This table covers 10 crystals that contain oxygen. The minimum direct gap and volume per atom shown for each were calculated with vdW-DF-C09, with SIESTA as the code.

\begin{tabular}{lrrr}
\hline
crystal & structure & minimum direct gap (eV) & volume per atom (Å³) \\
\hline
AgNbO3 & cubic perovskite & 1.518 & 12.450 \\
SrHfSnPbO6 & P4/mmm & 2.012 & 13.873 \\
Al2MoO6 & P-31m & 2.087 & 9.416 \\
Ba2CaMoO6 & I4/m & 2.120 & 14.596 \\
BaSnO2 & P4/nmm & 2.126 & 19.090 \\
Ba2ZrTiO6 & Fm-3m & 2.324 & 13.615 \\
MoO3 & Pnma & 2.420 & 12.312 \\
BaTiO3 & R3m & 2.481 & 12.745 \\
Sr2SnO4 & I4/mmm & 2.794 & 15.086 \\
Na2SnH6O6 & R-3 & 3.270 & 9.205 \\
\hline
\end{tabular}

For the volume per atom, the range runs from 9.205 Å³ for Na2SnH6O6 up to 19.090 Å³ for BaSnO2. The minimum direct gap and the volume per atom appear unrelated in this table, at least in any clear way. If we take only the 4 crystals that contain barium, the mean volume per atom is 15.011 Å³. For the rest it is 12.057 Å³.